Crystals that contain sulfur: band gaps

I ran rev-vdW-DF2 calculations in Quantum ESPRESSO for 11 crystals that contain sulfur, and the table collects their band gaps. All structures come from an earlier relaxation with PBE. Mean atomic masses are not from the calculations but from the formulas.

```
crystal    structure  band gap (eV)  mean atomic mass (u)
LiPS3           C2/m            1.7                  26.8
KPS3            C2/m            1.8                  33.3
Mg4TeSeS2       P3m1            1.3                  46.0
AgPS3           C2/m            1.2                  47.0
InPS3           Immm            1.5                  48.4
ZnS         wurtzite            1.9                  48.7
TiPbS3          Amm2            0.6                  70.2
InAgS2         I-42d            0.2                  71.7
Ge2TeS            Pm            0.4                  76.2
SnPbTeS         Pmm2            0.0                 121.4
Hg6TeS5         P3m1            0.0                 124.3
```

As a rule, the higher the mean atomic mass, the smaller the band gap, although the trend is not strict. One case against the trend: for ZnS the mean atomic mass is 48.7 u and the band gap is 1.9 eV, for Mg4TeSeS2 the mean atomic mass is 46.0 u and the band gap is 1.3 eV. The higher mean atomic mass here comes with the larger band gap.